Below are 14 crystals of four elements. We calculated their minimum direct gap, effective hole mass and effective electron mass with vdW-DF2, using SIESTA 5.4.2. We did not relax the structures with the same method. The relaxation was done before, with PBE.

| crystal | structure | minimum direct gap (eV) | hole mass (mₑ) | electron mass (mₑ) |
|---|---|---|---|---|
| Ba2SrTi3O9 | P-3m1 | 1.970 | 1.203 | 0.62 |
| LaGa2BiO6 | P-3m1 | 2.535 | 2.391 | 0.58 |
| LaSc2BiO6 | P-3m1 | 2.199 | 1.616 | 0.54 |
| LaLu2BiO6 | P-3m1 | 1.885 | 1.657 | 0.53 |
| Ga2InB3N6 | P3m1 | 0.744 | 1.021 | 0.53 |
| LuYSi2O7 | C2 | 4.686 | 2.721 | 0.51 |
| Cs2Au2Br3Cl3 | Fmm2 | 0.841 | 0.307 | 0.32 |
| YAl2InN4 | Cm | 1.912 | 0.709 | 0.22 |
| ScAlIn2N4 | Cm | 1.522 | 1.367 | 0.20 |
| AlIn2BN4 | Cm | 0.817 | 1.254 | 0.17 |
| YAlIn2N4 | Cm | 1.133 | 1.441 | 0.16 |
| Be3CdHgSe5 | Imm2 | 1.397 | 0.325 | 0.15 |
| AlGaIn2P4 | R3m | 0.794 | 0.191 | 0.10 |
| YGa2InN4 | Cm | 0.763 | 0.605 | 0.10 |

Of all crystals in the table, LuYSi2O7 has the largest minimum direct gap (4.686 eV). Ga2InB3N6 has the smallest minimum direct gap (0.744 eV). As a rule, a larger minimum direct gap comes with a larger effective hole mass. There may be exceptions. Not all crystals follow it. Cs2Au2Br3Cl3 has a larger minimum direct gap than Ga2InB3N6, 0.841 eV versus 0.744 eV. Its effective hole mass, however, is smaller: 0.307 mₑ versus 1.021 mₑ. 5 crystals in the table contain oxygen. Their mean minimum direct gap is 2.655 eV. For the others, the mean is 1.103 eV.